What follows is a table of density of states near the Fermi level and defect formation energy for 11 point defects in crystals that contain gold, computed with r2SCAN in VASP 6.6.1.

| crystal | crystal structure | defect | DOS within 0.4 eV of the Fermi level (states/eV per atom) | defect formation energy (eV) |
|---|---|---|---|---|
| Y3Au4 | R-3 | N interstitial, cell of 29 atoms | 0.545 | -0.6 |
| Cu3Au4PdSn4 | C2/m | Pd-on-Cu antisite (site 1 of 3), cell of 36 atoms | 0.333 | -0.7 |
| Sr2AlGa3Au4 | P-4m2 | Ga-on-Au antisite (site 1 of 3), cell of 30 atoms | 0.405 | 0.2 |
| Ag3Au | I4/mmm | Ag vacancy (site 1 of 2), cell of 31 atoms | 0.258 | 0.8 |
| HfAu2 | I4/mmm | Hf vacancy, cell of 26 atoms | 0.292 | 1.3 |
| SrAu5 | P6/mmm | Au vacancy (8-fold site), cell of 53 atoms | 0.327 | 0.7 |
| Mg5Au | R32 | Au-on-Mg antisite (next to 3 Au and 9 Mg), cell of 24 atoms | 0.322 | 0.1 |
| Cu5AuSn2 | Amm2 | Sn-on-Cu antisite (site 3 of 3), cell of 32 atoms | 0.252 | 1.4 |
| Li2CdAu | Heusler | Cd-on-Au antisite, cell of 32 atoms | 0.280 | 0.9 |
| Ga2Au | antifluorite | H interstitial, cell of 25 atoms | 0.257 | 0.9 |
| RbIn2Au4 | I4/mcm | In-on-Au antisite, cell of 28 atoms | 0.343 | 0.1 |

The defect formation energy is highest for the Sn-on-Cu antisite in Cu5AuSn2 (1.4 eV) and lowest for the Pd-on-Cu antisite in Cu3Au4PdSn4 (-0.7 eV). As a rough guide, the crystals whose defect formation energy is higher are mostly the ones whose density of states near the Fermi level is lower. Compare the Ga-on-Au antisite in Sr2AlGa3Au4 with the Pd-on-Cu antisite in Cu3Au4PdSn4: the defect formation energy is 0.2 eV for the Ga-on-Au antisite in Sr2AlGa3Au4 and -0.7 eV for the Pd-on-Cu antisite in Cu3Au4PdSn4, so the Ga-on-Au antisite in Sr2AlGa3Au4 has the higher defect formation energy. Even so, its density of states near the Fermi level of 0.405 states/eV per atom is higher than the 0.333 states/eV per atom of the Pd-on-Cu antisite in Cu3Au4PdSn4.